**Films that contain lithium, mean nearest-neighbour distance and work function**

Table of mean nearest-neighbour distance and work function for 11 films that contain lithium. The calculations were done in SIESTA with RPBE.

| crystal | crystal structure | film | mean nearest-neighbour distance (Å) | work function (eV) |
|---|---|---|---|---|
| Li2Mg15Cd3(111) | – | 13 Å, Li at the surface | 3.112 | 3.304 |
| LiAgPd(001) | – | 9 Å, Li at the surface | 2.698 | 2.642 |
| Li5Ga6Ru5Si4(110) | – | 11 Å, Si at the surface | 2.554 | 3.903 |
| Li5Ga6In4Ru5(110) | – | 11 Å, In at the surface | 2.621 | 3.731 |
| LiGa2Ru(110) | – | 11 Å, Ga at the surface | 2.595 | 3.937 |
| Li3GaIn(11-20) | R3m | 9.2 Å | 2.780 | 3.419 |
| Li3LaBi2(10-10) | – | 12 Å, Li at the surface | 2.928 | 3.283 |
| Li7La3In2Bi6(10-10) | – | 12 Å, In at the surface | 2.980 | 4.063 |
| Li7La3Ag2Bi6(10-10) | – | 12 Å, Ag at the surface | 2.940 | 4.036 |
| Li7La3Cu2Bi6(10-10) | – | 12 Å, Cu at the surface | 2.830 | 3.959 |
| Li5Ga6Ru5Ge4(110) | – | 11 Å, Ge at the surface | 2.602 | 3.961 |

Work function and mean nearest-neighbour distance look unrelated in this set, at least as far as we can tell from the table. The work function of Li7La3In2Bi6(10-10) is largest in the table at 4.063 eV, while that of LiAgPd(001) is smallest at 2.642 eV.